## Computed substitution energy and change in volume per atom of bromine-doped crystals

The table lists the substitution energy and change in volume per atom of 12 bromine-doped crystals, which we calculate with PET-MAD-S 1.6 in UPET 0.3.1.

| crystal | crystal structure | defect | substitution energy (eV) | change in volume (%) |
|---|---|---|---|---|
| Zr6FeTe2 | P-62m | Br-doped, cell of 27 atoms | 1.5 | -1.0 |
| TiSn3Se4S4 | Cm | Br-doped, cell of 24 atoms | -0.7 | 2.2 |
| Mg2Hg2SeS3 | Fmm2 | Br-doped, cell of 32 atoms | -0.2 | 1.7 |
| In2CuAsSe2 | I-4m2 | Br-doped, cell of 30 atoms | 0.2 | 1.6 |
| ZnS | wurtzite | Br-doped, cell of 36 atoms | 0.9 | 1.8 |
| Zn3Hg3Se2S4 | P3m1 | Br-doped, cell of 36 atoms | -0.4 | 1.0 |
| Hf5Te4 | I4/m | Br-doped, cell of 27 atoms | 0.8 | -1.2 |
| Cu3SbSe4 | I-42m | Br-doped, cell of 32 atoms | -0.3 | 0.6 |
| ScInSe2 | R3m | Br-doped, cell of 28 atoms | -0.3 | 2.9 |
| PdTe | NiAs type | Br-doped, cell of 32 atoms | 0.1 | 0.0 |
| CuCSN | R3m | Br-doped, cell of 32 atoms | 1.8 | 4.0 |
| CdTe | wurtzite | Br-doped, cell of 36 atoms | -0.3 | 0.1 |

Of all entries, Br-doped CuCSN has the highest substitution energy, at 1.8 eV, and Br-doped TiSn3Se4S4 has the lowest, at -0.7 eV. The change in volume per atom does not follow the substitution energy in any clear way here. The 6 crystals that contain selenium have a mean substitution energy of -0.3 eV, the others one of 0.8 eV. All defects here carry no charge. Their energies assume that atoms are exchanged with the pure elements.